### Effective hole mass, Debye temperature, shear modulus and band gap of crystals of space group Pm-3m

The table lists 8 crystals of space group Pm-3m with their effective hole mass, Debye temperature, shear modulus and band gap. All values were calculated with PBEsol in Quantum ESPRESSO.

```json
[
  {"crystal": "Na3LiH4", "hole mass (mₑ)": 0.96, "elastic Debye temperature (K)": 587.9, "shear modulus (GPa)": 23, "band gap (eV)": 3.4},
  {"crystal": "CaZn3O4", "hole mass (mₑ)": 0.83, "elastic Debye temperature (K)": 553.1, "shear modulus (GPa)": 78, "band gap (eV)": 0.7},
  {"crystal": "Ba3MgO4", "hole mass (mₑ)": 0.82, "elastic Debye temperature (K)": 348.7, "shear modulus (GPa)": 43, "band gap (eV)": 0.5},
  {"crystal": "Na3AgO", "hole mass (mₑ)": 0.30, "elastic Debye temperature (K)": 298.4, "shear modulus (GPa)": 19, "band gap (eV)": 0.3},
  {"crystal": "Sr3PbSe4", "hole mass (mₑ)": 0.15, "elastic Debye temperature (K)": 238.8, "shear modulus (GPa)": 28, "band gap (eV)": 1.3},
  {"crystal": "RbAg3Cl4", "hole mass (mₑ)": 0.82, "elastic Debye temperature (K)": 171.4, "shear modulus (GPa)": 10, "band gap (eV)": 1.0},
  {"crystal": "Rb4Br3Cl", "hole mass (mₑ)": 1.37, "elastic Debye temperature (K)": 145.4, "shear modulus (GPa)": 7, "band gap (eV)": 4.4},
  {"crystal": "Rb3LiI4", "hole mass (mₑ)": 0.95, "elastic Debye temperature (K)": 119.4, "shear modulus (GPa)": 6, "band gap (eV)": 3.2}
]
```

The shear modulus ranges from 6 GPa for Rb3LiI4 to 78 GPa for CaZn3O4. On the whole, a crystal with a higher Debye temperature also has a higher shear modulus. This is a tendency, not a law. Na3LiH4 and Ba3MgO4 break the pattern. With 587.9 K against 348.7 K, Na3LiH4 has the higher Debye temperature. Its shear modulus of 23 GPa is lower than the 43 GPa of Ba3MgO4. Split the table in two. The 3 crystals that contain oxygen have a mean shear modulus of 47 GPa. The others have a mean of 15 GPa.